# Calculated minimum direct gap and static permittivity for crystals that contain iodine

Here you will find calculated values of the minimum direct gap and static permittivity for 7 crystals that contain iodine. The calculations were done with PBE+D3(BJ) in Quantum ESPRESSO. Please keep in mind that the mean atomic mass follows from the formula alone and did not come out of the calculations.

| crystal | minimum direct gap (eV) | mean atomic mass (u) | static relative permittivity |
|---|---|---|---|
| AgI (rock salt) | 2.51 | 117.4 | 16 |
| BaI2 (P-62m) | 2.95 | 130.4 | 13 |
| BaI2 (Pnma) | 3.29 | 130.4 | 11 |
| MgI2 (CdI2 type) | 3.75 | 92.7 | 8 |
| BaI2 (CdI2 type) | 3.92 | 130.4 | 6 |
| CaI2 (P6_3mc) | 4.13 | 98.0 | 6 |
| BeIBr (Ima2) | 4.50 | 71.9 | 4 |

Looking at the static permittivity and the minimum direct gap side by side, one tends to fall as the other rises. Of all crystals in the table, AgI has the highest static permittivity (16) and BeIBr the lowest (4).